### Calculated effective electron masses of crystals of two elements

The values of effective electron masses in this table are calculated, not measured. They come from LDA runs in CP2K for 11 crystals of two elements. Structures were relaxed beforehand with PBEsol. The mean atomic mass is not a calculated result. It follows from the formula.

```
crystal    structure  electron mass (mₑ)  mean atomic mass (u)
BN       zinc blende                0.39                  12.4
Ga2O3           R-3c                0.22                  37.5
In2O3           R-3c                0.15                  55.5
SiC           P6_3mc                0.36                  20.0
SiC             P3m1                0.41                  20.0
Si11Ge          P3m1                0.27                  31.8
Al7Te10          R32                0.78                  86.2
SnF2        P4_12_12                0.65                  52.2
Ge3N4         P6_3/m                0.27                  39.1
MnS             R-3m                0.74                  43.5
Si3N4         P6_3/m                0.49                  20.0
```

The effective electron mass and the mean atomic mass show no clear relation in this table. The effective electron mass ranges from 0.15 mₑ for In2O3 to 0.78 mₑ for Al7Te10.